**Table of band gaps for crystals that contain oxygen**

The band gaps shown for these 13 crystals that contain oxygen come from TPSS calculations run in Quantum ESPRESSO. The geometries used here had been relaxed with PBE. Unlike the other columns, the mean atomic mass follows directly from the formula.

| crystal | structure | mean atomic mass (u) | band gap (eV) |
|---|---|---|---|
| ZnCdO2 | P4/mmm | 52.45 | 0.000 |
| Sr2HfMnO6 | P4/mmm | 50.47 | 0.000 |
| Zr2HfO6 | C2 | 50.77 | 5.050 |
| Ba3TiO5 | I4/mcm | 59.98 | 2.971 |
| BaO | rock salt | 76.66 | 2.202 |
| BaO | P6_3/mmc | 76.66 | 2.671 |
| CdHgO2 | P4/mmm | 86.25 | 0.000 |
| Sc2AlFeO6 | R-3 | 26.87 | 1.554 |
| MgZn3O4 | Cm | 35.56 | 1.406 |
| BaSrHfTiO6 | F-43m | 54.73 | 2.666 |
| ZrO2 | P4_2/nmc | 41.07 | 4.235 |
| HfTiO4 | F-43m | 48.39 | 4.232 |
| MgTiO3 | I4/mcm | 24.03 | 2.416 |

No clear link between the mean atomic mass and the band gap appears in these data. With almost equal mean atomic mass, 50.47 u for Sr2HfMnO6 and 50.77 u for Zr2HfO6, the two differ clearly in band gap: 0.000 eV against 5.050 eV. Whether each of these crystals can be made is not settled by such calculations. Some of them exist only on paper.